Computed lattice parameter a, shear modulus, minimum direct gap and density of crystals of space group Pnnm

The table lists the lattice parameter a, shear modulus, minimum direct gap and density of 9 crystals of space group Pnnm, calculated with PBE in VASP 6.6.1.

```json
[
  {"crystal": "CaCl2", "a (Å)": 6.4006, "shear modulus (GPa)": 12.11, "minimum direct gap (eV)": 5.36, "density (g/cm³)": 2.11},
  {"crystal": "SrCl2", "a (Å)": 6.7218, "shear modulus (GPa)": 7.90, "minimum direct gap (eV)": 5.27, "density (g/cm³)": 2.56},
  {"crystal": "InS", "a (Å)": 4.8842, "shear modulus (GPa)": 14.78, "minimum direct gap (eV)": 1.70, "density (g/cm³)": 4.67},
  {"crystal": "InSe", "a (Å)": 4.9431, "shear modulus (GPa)": 13.81, "minimum direct gap (eV)": 1.22, "density (g/cm³)": 5.59},
  {"crystal": "RuP2", "a (Å)": 5.1376, "shear modulus (GPa)": 139.22, "minimum direct gap (eV)": 0.95, "density (g/cm³)": 6.14},
  {"crystal": "OsAs2", "a (Å)": 5.4770, "shear modulus (GPa)": 119.09, "minimum direct gap (eV)": 0.91, "density (g/cm³)": 10.80},
  {"crystal": "RuAs2", "a (Å)": 5.4855, "shear modulus (GPa)": 106.08, "minimum direct gap (eV)": 0.77, "density (g/cm³)": 8.09},
  {"crystal": "FeP2", "a (Å)": 4.9609, "shear modulus (GPa)": 154.47, "minimum direct gap (eV)": 0.64, "density (g/cm³)": 5.14},
  {"crystal": "FeAs2", "a (Å)": 5.3087, "shear modulus (GPa)": 111.86, "minimum direct gap (eV)": 0.44, "density (g/cm³)": 7.44}
]
```

As the minimum direct gap increases, the shear modulus tends to decrease. One departure from the trend concerns RuP2 and RuAs2. The minimum direct gap is 0.95 eV for RuP2 and 0.77 eV for RuAs2, while the shear modulus is 139.22 GPa and 106.08 GPa respectively, so the shear modulus of RuP2 is higher. The shear modulus is highest for FeP2, with 154.47 GPa, and lowest for SrCl2, with 7.90 GPa.